Exercise: comparing band gap, mean nearest-neighbour distance and density across crystals that contain zinc

We start from a table of 10 crystals that contain zinc. The columns give the band gap, mean nearest-neighbour distance and density, which were obtained from BLYP calculations run in VASP.

```json
[
  {"crystal": "LiZnP (half-Heusler)", "band gap (eV)": 1.18, "mean nearest-neighbour distance (Å)": 2.5361, "density (g/cm³)": 3.415},
  {"crystal": "ZnS (zinc blende)", "band gap (eV)": 1.78, "mean nearest-neighbour distance (Å)": 2.3999, "density (g/cm³)": 3.802},
  {"crystal": "Y3ZnTlP4 (P-43m)", "band gap (eV)": 1.21, "mean nearest-neighbour distance (Å)": 2.6765, "density (g/cm³)": 3.819},
  {"crystal": "Li2Zn2AsP (P-4m2)", "band gap (eV)": 0.66, "mean nearest-neighbour distance (Å)": 2.5711, "density (g/cm³)": 3.906},
  {"crystal": "MgZnO2 (Pm)", "band gap (eV)": 1.73, "mean nearest-neighbour distance (Å)": 2.0046, "density (g/cm³)": 4.018},
  {"crystal": "Mg3Zn2CdO6 (Pm)", "band gap (eV)": 1.28, "mean nearest-neighbour distance (Å)": 2.0208, "density (g/cm³)": 4.281},
  {"crystal": "LiZnAs (half-Heusler)", "band gap (eV)": 0.22, "mean nearest-neighbour distance (Å)": 2.6359, "density (g/cm³)": 4.336},
  {"crystal": "Mg3ZnCd2O6 (Pm)", "band gap (eV)": 1.03, "mean nearest-neighbour distance (Å)": 2.0401, "density (g/cm³)": 4.515},
  {"crystal": "ZnFeCoSi (F-43m)", "band gap (eV)": 0.00, "mean nearest-neighbour distance (Å)": 2.5523, "density (g/cm³)": 6.754},
  {"crystal": "Ti3Zn2W (P4/mmm)", "band gap (eV)": 0.00, "mean nearest-neighbour distance (Å)": 2.7595, "density (g/cm³)": 7.673}
]
```

The highest density in the table belongs to Ti3Zn2W (7.673 g/cm³). The lowest belongs to LiZnP (3.415 g/cm³). As a rule, a larger band gap tends to come with a lower density in this table, though not in every case. An exception appears with MgZnO2 and LiZnP. Although MgZnO2 has the larger band gap (1.73 eV against 1.18 eV), its density of 4.018 g/cm³ is higher than the 3.415 g/cm³ of LiZnP. If we pick out the 3 crystals that contain phosphorus, their mean density is 3.713 g/cm³, compared with 5.054 g/cm³ for the remaining ones.